Each row gives the density of states near the Fermi level and outward shift of the neighbours of one of 8 vanadium vacancies, as calculated with PBEsol in VASP 6.6.1.

```
crystal,crystal structure,defect,DOS within 0.4 eV of the Fermi level (states/eV per atom),mean outward shift of neighbours (Å)
Ta2V,I4/mmm,"V vacancy, cell of 26 atoms",1.35,-0.1
TiVIn3Cu3,P4mm,"V vacancy, cell of 31 atoms",0.66,-0.1
VZn3,Cu3Au type,"V vacancy, cell of 31 atoms",0.59,0.0
V2AlC,P6_3/mmc,"V vacancy, cell of 31 atoms",0.55,0.0
VC,rock salt,"V vacancy, cell of 31 atoms",0.49,0.0
Ta2VC3,I4/mmm,"V vacancy, cell of 29 atoms",0.31,0.0
TaNbV2O8,Cmm2,"V vacancy (site 2 of 2), cell of 23 atoms",0.27,0.2
NbVO4,P-42_1m,"V vacancy, cell of 23 atoms",0.27,0.2
```

Crystals with a higher density of states near the Fermi level mostly have a smaller outward shift of the neighbours.